This table covers 17 crystals of space group I-4m2. Listed are longitudinal speed of sound, formation energy, linear thermal expansion coefficient at 300 K and shear modulus, calculated at the PBEsol level with VASP.

```
crystal     longitudinal speed of sound (km/s)  formation energy (eV/atom)  linear thermal expansion at 300 K (×10⁻⁶/K)  shear modulus (GPa)
Si5Ge                                      7.7                       0.006                                         2.89                   60
Y2AsPO8                                    7.0                      −2.813                                         4.37                   60
Al2GaAsN2                                  6.8                      −0.564                                         3.19                   56
Al3As2N                                    6.4                      −0.500                                         4.78                   46
LaYV2O8                                    6.3                      −3.110                                         3.61                   41
GaIn2N3                                    5.9                      −0.179                                         4.10                   65
SiGe5                                      5.4                       0.007                                         5.50                   52
Zn2CdO3                                    5.3                      −1.309                                         2.91                   29
Ga3As2N                                    5.2                      −0.162                                         7.22                   48
GaIn2P3                                    5.1                      −0.247                                         4.73                   37
Al2GaSbAs2                                 5.0                      −0.253                                         4.76                   36
BaSrCu4O4                                  4.4                      −1.386                                        14.51                   25
GaIn2As3                                   4.2                      −0.215                                         5.59                   30
Zn3Te2S                                    4.2                      −0.487                                         8.15                   26
Ga2InSb3                                   3.8                      −0.089                                         6.13                   26
GaIn2Sb3                                   3.6                      −0.074                                         5.59                   23
CdHg2Te3                                   2.9                      −0.217                                         5.83                   14
```

The table shows a tendency for longitudinal speed of sound to be lower where linear thermal expansion coefficient at 300 K is larger. Y2AsPO8 and Zn2CdO3 do not fit this pattern. Linear thermal expansion coefficient at 300 K is larger for Y2AsPO8 (4.37 ×10⁻⁶/K against 2.91 ×10⁻⁶/K), while its longitudinal speed of sound is higher (7.0 km/s against 5.3 km/s). BaSrCu4O4 and GaIn2Sb3 also break the tendency. BaSrCu4O4 has the larger linear thermal expansion coefficient at 300 K of the two, 14.51 ×10⁻⁶/K against 5.59 ×10⁻⁶/K, but its longitudinal speed of sound of 4.4 km/s is higher than the 3.6 km/s of GaIn2Sb3.